**Work function and density of states near the Fermi level across films with (110) faces**

Calculated values of work function and density of states near the Fermi level for 9 films with (110) faces follow. All runs used PBE in GPAW. All calculations use structures relaxed earlier with PBEsol.

| crystal | crystal structure | film | work function (eV) | DOS within 0.2 eV of the Fermi level (states/eV per atom) |
|---|---|---|---|---|
| LiMg2Pt(110) | Heusler | 4.5 Å | 3.534 | 0.5 |
| AgSe(110) | zinc blende | 10.3 Å | 5.765 | 0.9 |
| TiMoN(110) | I4_1md | 7.4 Å | 3.484 | 0.8 |
| AlCo(110) | CsCl type | 6.0 Å | 4.826 | 0.8 |
| HgRu2Si(110) | P4/mmm | 8.3 Å | 4.703 | 1.1 |
| Ti(110) | fcc | 11.5 Å | 3.324 | 1.6 |
| AuPt(110) | – | 8 Å, Au at the surface | 5.453 | 0.9 |
| Li2GaIr(110) | F-43m | 8.4 Å | 3.635 | 0.4 |
| PbBi(110) | P4/mmm | 4.9 Å | 3.354 | 0.4 |

No clear trend links density of states near the Fermi level and work function across these crystals. The work function ranges from 3.324 eV for Ti(110) to 5.765 eV for AgSe(110).